# Log entry: surface energy and mean nearest-neighbour distance of films with (001) faces

The table holds 16 films with (001) faces with their surface energy and mean nearest-neighbour distance, all calculated with SevenNet-0 using SevenNet.

```
crystal,crystal structure,film,surface energy (J/m²),mean nearest-neighbour distance (Å)
ZrO2(001),P2_1/c,5.2 Å,1.0,2.01
TiO2(001),C2/m,12.7 Å,0.4,1.87
PtO2(001),Pnnm,7.9 Å,1.5,1.97
FeGe(001),P2_13,4.6 Å,0.9,2.42
Ti6CN5(001),Cmmm,12.8 Å,1.5,2.09
HfO2(001),Pbca,5.0 Å,1.3,2.01
AlCo(001),P2_13,6.8 Å,2.1,2.35
W2MoSi6(001),C222,13.2 Å,1.1,2.52
CoGe(001),P2_13,9.2 Å,1.0,2.36
NbC(001),rock salt,13.3 Å,1.5,2.15
ZrN(001),rock salt,18.2 Å,1.1,2.23
NaSb(001),P2_1/c,5.5 Å,0.1,3.03
ZrC(001),rock salt,7.0 Å,1.8,2.31
LiCoAs(001),P4/nmm,12.1 Å,0.3,2.45
CoCu(001),P2/m,22.3 Å,1.5,2.45
MnSi(001),P2_13,4.5 Å,1.7,2.26
```

Of all rows, AlCo(001) shows the highest surface energy, at 2.1 J/m². The lowest surface energy belongs to NaSb(001), at 0.1 J/m². There is no clear trend linking the surface energy to the mean nearest-neighbour distance across these rows. The 3 crystals that contain carbon have a mean surface energy of 1.6 J/m², the others one of 1.1 J/m².